### Results for films with (010) faces that contain silicon: mean nearest-neighbour distance, surface energy and density of states near the Fermi level

We calculated the mean nearest-neighbour distance, surface energy and density of states near the Fermi level of 8 films with (010) faces that contain silicon with PBE, using VASP, and collect the results here.

\begin{tabular}{lrrrrr}
\hline
crystal & crystal structure & film & mean nearest-neighbour distance (Å) & surface energy (J/m²) & DOS within 0.2 eV of the Fermi level (states/eV per atom) \\
\hline
Ni2SiGe(010) & Pmc2\_1 & 17.2 Å & 2.31 & 1.867 & 0.4 \\
ScNbSi2(010) & Pmc2\_1 & 10.4 Å & 2.53 & 1.899 & 0.7 \\
PtIrSi2(010) & P2\_1/m & 8.9 Å & 2.38 & 1.882 & 0.4 \\
HfTiSi4(010) & Amm2 & 7.2 Å & 2.50 & 1.916 & 0.7 \\
TiSi2(010) & Fddd & 8.3 Å & 2.51 & 1.863 & 0.5 \\
ZrSiGe(010) & Fdd2 & 4.6 Å & 2.56 & 1.429 & 0.7 \\
RhSi(010) & P2\_1/c & 6.9 Å & 2.38 & 1.677 & 0.3 \\
PdWSi(010) & Pnma & 5.5 Å & 2.43 & 1.999 & 0.7 \\
\hline
\end{tabular}

Crystals with a higher density of states near the Fermi level mostly have a larger mean nearest-neighbour distance as well, though the trend is not strict. The trend does not hold for PdWSi(010) and TiSi2(010). With 0.7 states/eV per atom against 0.5 states/eV per atom, PdWSi(010) has the higher density of states near the Fermi level, and still its mean nearest-neighbour distance, at 2.43 Å, is smaller than that of TiSi2(010), at 2.51 Å. Of all the crystals listed, ZrSiGe(010) has the largest mean nearest-neighbour distance (2.56 Å) and Ni2SiGe(010) the smallest (2.31 Å).